**Crystals of space group Pmmm that contain copper, Young's modulus, bulk modulus, formation energy and volume per atom**

The table lists Young's modulus, bulk modulus, formation energy and volume per atom for 14 crystals of space group Pmmm that contain copper, all calculated with PET-OMat-S in UPET.

| crystal | Young's modulus (GPa) | bulk modulus (GPa) | formation energy (eV/atom) | volume per atom (Å³) |
|---|---|---|---|---|
| InCuAu2 | 55.13 | 104.0 | -0.0881 | 17.5 |
| MnCuPd2 | 130.66 | 139.0 | -0.2243 | 14.3 |
| TiNbCu2 | 109.41 | 135.3 | 0.0168 | 14.7 |
| NiCuIrMo | 197.67 | 240.4 | 0.0819 | 13.2 |
| GaFe2Cu2Ag3 | 89.69 | 106.5 | 0.2317 | 14.6 |
| NiCuRu2 | 214.65 | 226.4 | 0.2766 | 12.7 |
| CuPd3 | 121.73 | 155.5 | -0.0582 | 14.5 |
| AlCoCu | 148.51 | 122.1 | -0.0332 | 14.2 |
| CoCuPdPt | 164.20 | 161.3 | -0.0142 | 13.6 |
| Al4NiCu2Ir | 138.29 | 148.3 | -0.5006 | 13.1 |
| Ce4Cu2AgAu | 79.39 | 65.7 | -0.1978 | 22.0 |
| Mn6CuPt5 | 143.25 | 136.6 | -0.2880 | 14.8 |
| Al4CoNi2Cu | 174.85 | 149.5 | -0.5288 | 12.2 |
| Ti2AlCu | 138.87 | 113.7 | -0.2346 | 15.2 |

Where the bulk modulus is higher, the Young's modulus tends to be higher as well. Compare CuPd3 with AlCoCu: CuPd3 has the higher bulk modulus (155.5 GPa against 122.1 GPa) but the lower Young's modulus (121.73 GPa against 148.51 GPa). NiCuRu2 has the highest Young's modulus, at 214.65 GPa. InCuAu2 has the lowest, at 55.13 GPa.

Calculations of this kind say nothing about whether each crystal can actually be made, and some of them are known only on paper.